Calculated defect formation energy, outward shift of the neighbours and maximum shift of a host atom of magnesium vacancies in crystals that contain oxygen

Listed below are the defect formation energy, outward shift of the neighbours and maximum shift of a host atom of 17 magnesium vacancies in crystals that contain oxygen, as calculated using SevenNet-0 and the SevenNet code.

| crystal | crystal structure | defect | defect formation energy (eV) | mean outward shift of neighbours (Å) | max. shift of a host atom (Å) |
|---|---|---|---|---|---|
| MgSb2O6 | P4_2/mnm | Mg vacancy, cell of 35 atoms | 8.94 | 0.039 | 0.061 |
| MgAl2O4 | Imma | Mg vacancy, cell of 27 atoms | 8.26 | 0.079 | 0.088 |
| MgTa2O6 | P4_2/mnm | Mg vacancy, cell of 35 atoms | 8.34 | 0.108 | 0.152 |
| Mg2GeO4 | Imma | Mg vacancy (site 1 of 3), cell of 27 atoms | 8.50 | 0.112 | 0.207 |
| Mg2TiGeO6 | R3 | Mg vacancy (site 2 of 2), cell of 39 atoms | 7.69 | 0.117 | 0.221 |
| Mg2ZnO3 | P-3m1 | Mg vacancy (site 1 of 3), cell of 47 atoms | 6.71 | 0.123 | 0.124 |
| Mg3ZnO4 | R-3m | Mg vacancy (site 1 of 2), cell of 31 atoms | 7.24 | 0.123 | 0.150 |
| MgO | P6_3/mmc | Mg vacancy, cell of 31 atoms | 2.42 | 0.136 | 0.145 |
| MgGeO3 | Cm | Mg vacancy (6-fold site), cell of 29 atoms | 7.11 | 0.192 | 0.783 |
| Mg5ZnO6 | Cm | Mg vacancy (site 4 of 5), cell of 35 atoms | 7.23 | 0.194 | 0.225 |
| Mg3Al2O6 | R3m | Mg vacancy (site 2 of 3), cell of 43 atoms | 7.63 | 0.241 | 0.262 |
| MgZnCdO3 | Cmc2_1 | Mg vacancy, cell of 23 atoms | 7.68 | 0.245 | 0.438 |
| MgZnO2 | Cm | Mg vacancy, −2% biaxial strain in the (10-10) plane, cell of 31 atoms | 7.82 | 0.287 | 0.497 |
| MgZnCd2O4 | Amm2 | Mg vacancy, cell of 31 atoms | 7.54 | 0.314 | 0.370 |
| Mg2ZnCdO4 | P3m1 | Mg vacancy (site 2 of 2), cell of 31 atoms | 7.31 | 0.320 | 0.563 |
| Mg2CdO3 | I-4m2 | Mg vacancy, cell of 29 atoms | 7.75 | 0.383 | 0.424 |
| Mg3Zn2CdO6 | P3m1 | Mg vacancy (site 3 of 3), cell of 35 atoms | 7.60 | 0.402 | 0.598 |

The maximum shift of a host atom is largest for the Mg vacancy in MgGeO3 (0.783 Å) and smallest for the Mg vacancy in MgSb2O6 (0.061 Å). The maximum shift of a host atom tends to be larger where the outward shift of the neighbours is larger, although the trend is not strict. An exception is the Mg vacancy in MgZnCd2O4: its outward shift of the neighbours (0.314 Å) is larger than that of the Mg vacancy in MgGeO3 (0.192 Å), yet its maximum shift of a host atom (0.370 Å) is smaller than that of the Mg vacancy in MgGeO3 (0.783 Å). Averaged over the 5 crystals that contain cadmium, the maximum shift of a host atom is 0.479 Å, and over the others 0.243 Å.

Defect energies are reported for neutral defects, with the pure elements as the reservoirs for the exchanged atoms.